**Formation energy, shear modulus, minimum optical phonon frequency and mean nearest-neighbour distance for a set of crystals that contain silicon**

Listed below are the formation energy, shear modulus, minimum optical phonon frequency and mean nearest-neighbour distance of 9 crystals that contain silicon. All values were obtained from PET-OMAD-S calculations in UPET.

```
crystal,formation energy (eV/atom),shear modulus (GPa),min. optical phonon at Γ (cm⁻¹),mean nearest-neighbour distance (Å)
HfTiSi4N8 (Pm),-1.23,72,98.9,1.77
Hf4TiTa5Si6 (P3),-0.71,77,58.2,2.62
HfTiSi4 (F222),-0.61,91,139.3,2.58
Ti2NbVSi8 (Amm2),-0.57,90,133.1,2.47
NbW2Si6 (C2/m),-0.48,148,152.7,2.62
NbWSi3Ge (Amm2),-0.42,136,154.3,2.65
TiAgSi2 (P4/nmm),-0.34,64,52.3,2.62
SrMg2Si2 (P-3m1),-0.06,13,125.3,2.81
SiGePbC (R3m),0.60,40,74.4,2.11
```

The shear modulus tends to increase with the minimum optical phonon frequency: crystals whose minimum optical phonon frequency is higher mostly have a higher shear modulus. One deviation concerns SrMg2Si2 and Hf4TiTa5Si6: with 125.3 cm⁻¹ against 58.2 cm⁻¹, SrMg2Si2 has the higher minimum optical phonon frequency, yet its shear modulus, 13 GPa, is lower than the 77 GPa of Hf4TiTa5Si6. Among the listed crystals, the minimum optical phonon frequency is highest for NbWSi3Ge (154.3 cm⁻¹) and lowest for TiAgSi2 (52.3 cm⁻¹).